Calculated density and volume per atom of crystals that contain silver

Using GPAW, PBE calculations were carried out for 7 crystals that contain silver. The table holds their calculated density and volume per atom.

<table>
<tr><th>crystal</th><th>structure</th><th>density (g/cm³)</th><th>volume per atom (Å³)</th></tr>
<tr><td>Sr2Zn5Ag5</td><td>P6mm</td><td>6.947</td><td>20.74</td></tr>
<tr><td>Ga2Ag</td><td>P4/mmm</td><td>7.247</td><td>18.89</td></tr>
<tr><td>CdAg3</td><td>P6_3/mmc</td><td>9.802</td><td>18.47</td></tr>
<tr><td>CoAg3</td><td>P-6m2</td><td>9.792</td><td>16.22</td></tr>
<tr><td>Zn2CuAg</td><td>P4/mmm</td><td>8.615</td><td>14.56</td></tr>
<tr><td>Cu7AgO4</td><td>R-3m</td><td>6.071</td><td>14.06</td></tr>
<tr><td>AlNiCuAg</td><td>F-43m</td><td>7.791</td><td>13.70</td></tr>
</table>

In this set, the density did not follow the volume per atom in any clear way. Density was obtained as the mean atomic mass in u divided by the volume per atom in Å³, multiplied by 1.6605 to give g/cm³. Across the table, the volume per atom ranged from 13.70 Å³ for AlNiCuAg to 20.74 Å³ for Sr2Zn5Ag5. The mean volume per atom was 14.11 Å³ for the 3 crystals that contain copper and 18.58 Å³ for all other entries.